Calculated with rSCAN in GPAW 26.7.0, the band gap and density of 9 crystals that contain iron are collected in the table below.

\begin{tabular}{lrrr}
\hline
crystal & structure & band gap (eV) & density (g/cm³) \\
\hline
TiFe2Sn & Heusler & 0.4 & 8.6 \\
Fe2S3 & R-3c & 0.0 & 5.0 \\
ScFe2RuO6 & R3 & 0.0 & 5.5 \\
FeMo & CsCl type & 0.0 & 9.2 \\
FeO & rock salt & 0.0 & 6.1 \\
NbFeBi & half-Heusler & 0.8 & 10.8 \\
NbFeSb & half-Heusler & 0.7 & 8.7 \\
FeSi & CsCl type & 0.0 & 6.8 \\
VFeSb & half-Heusler & 0.6 & 8.0 \\
\hline
\end{tabular}

The highest density in the table belongs to NbFeBi (10.8 g/cm³), the lowest to Fe2S3 (5.0 g/cm³). By and large, density increases along with band gap across these crystals. Against the tendency, VFeSb shows a larger band gap than FeMo (0.6 eV vs. 0.0 eV), while its density is lower (8.0 g/cm³ vs. 9.2 g/cm³).